**Densities of states near the Fermi level of crystals of space group C2/m**

LDA calculations in GPAW supplied the densities of states near the Fermi level of the 7 crystals of space group C2/m in the following table. Structural relaxation preceded these calculations and was done with PBE. The mean atomic mass is fixed by the composition and is not an outcome of the calculations.

| crystal | DOS within 0.2 eV of the Fermi level (states/eV per atom) | mean atomic mass (u) |
|---|---|---|
| TiW4 | 0.63 | 156.65 |
| Ga2Ni3Sb2 | 0.47 | 79.86 |
| Cr3Se4 | 0.42 | 67.41 |
| Ca2WN2 | 0.41 | 58.40 |
| NbW4 | 0.41 | 165.65 |
| TiAl6W | 0.25 | 49.20 |
| Si3Sn | 0.20 | 50.74 |

No crystal in the table exceeds TiW4 in density of states near the Fermi level (0.63 states/eV per atom), and none falls below Si3Sn (0.20 states/eV per atom). The density of states near the Fermi level and the mean atomic mass broadly go together: crystals whose density of states near the Fermi level is higher mostly have a higher mean atomic mass. Ga2Ni3Sb2 and NbW4 do not fit the pattern. With 0.47 states/eV per atom, Ga2Ni3Sb2 has a higher density of states near the Fermi level than NbW4 with 0.41 states/eV per atom, yet the mean atomic mass of Ga2Ni3Sb2 (79.86 u) is lower than that of NbW4 (165.65 u).